# Computed minimum direct gaps for crystals that contain boron

Calculated values of minimum direct gaps for 13 crystals that contain boron are collected in the table. The calculations used HSE06@PBE in GPAW 26.7.0. All structures come from an earlier relaxation with PBE, a different method. Only the formula is needed for the mean atomic mass, so this column is not a calculated result.

```
crystal           mean atomic mass (u)  minimum direct gap (eV)
KBH4 (F-43m)                         9                    7.694
MgB2C2 (P-3m1)                      14                    3.811
CaLi4B2O6 (Pnnm)                    14                    6.513
AlBN2 (R3m)                         16                    5.378
B2PN (R3m)                          17                    2.262
AlBO3 (R-3c)                        17                    8.027
NaMgBO3 (C2/c)                      18                    5.360
MgZnB4C4 (P2/m)                     18                    1.801
NaBS2 (R3m)                         24                    1.499
CaPbB4C4 (I422)                     34                    1.679
GaInBN3 (Cm)                        40                    2.282
B2SbAs (R3m)                        55                    2.011
Ag3BO3 (R-3c)                       55                    2.143
```

The minimum direct gap is largest for AlBO3 (8.027 eV) and smallest for NaBS2 (1.499 eV). A tendency is clear: where the minimum direct gap is larger, the mean atomic mass is mostly lower. GaInBN3 runs against this: its minimum direct gap is larger than that of MgZnB4C4 (2.282 eV against 1.801 eV), yet its mean atomic mass, 40 u, is higher than the 18 u of MgZnB4C4. Comparing Ag3BO3 with NaBS2 gives a further exception: the minimum direct gap is larger for Ag3BO3 (2.143 eV) than for NaBS2 (1.499 eV), but the mean atomic mass is higher for Ag3BO3 (55 u) than for NaBS2 (24 u).